The table lists the density of states near the Fermi level and Fermi velocity of 14 crystals that contain nitrogen, calculated with AM05 in Quantum ESPRESSO. The crystal structures had been relaxed beforehand with PBEsol. The mean atomic mass comes from the formula, not from the calculations.

| crystal | structure | mean atomic mass (u) | DOS within 0.2 eV of the Fermi level (states/eV per atom) | mean Fermi velocity (×10⁵ m/s) |
|---|---|---|---|---|
| CrN | NiAs type | 33 | 0.705 | 3.687 |
| TiVCN | P4/mmm | 31 | 0.521 | 4.993 |
| Hf2CN | P4/mmm | 96 | 0.216 | 9.061 |
| TaNbCN | R3m | 75 | 0.297 | 7.894 |
| HfN | rock salt | 96 | 0.300 | 11.001 |
| WMoN2 | P-3m1 | 77 | 0.432 | 7.447 |
| TaWN2 | P-6m2 | 98 | 0.398 | 5.841 |
| NbN | NiAs type | 53 | 0.314 | 4.324 |
| ZrN | NiAs type | 53 | 0.372 | 4.640 |
| HfMoN2 | P-6m2 | 76 | 0.278 | 2.385 |
| WN | NiAs type | 99 | 0.396 | 8.053 |
| TaMoCN | R3m | 76 | 0.347 | 5.819 |
| TiMoN2 | P-3m1 | 43 | 0.266 | 3.726 |
| GaInSbN | Pmm2 | 80 | 0.291 | 7.435 |

In the table, the highest Fermi velocity belongs to HfN (11.001 ×10⁵ m/s) and the lowest Fermi velocity to HfMoN2 (2.385 ×10⁵ m/s). As a tendency, crystals whose Fermi velocity is higher also have a higher mean atomic mass. A counterexample is TiVCN, whose Fermi velocity of 4.993 ×10⁵ m/s is higher than the 2.385 ×10⁵ m/s of HfMoN2, while its mean atomic mass, 31 u, is lower than the 76 u found for HfMoN2.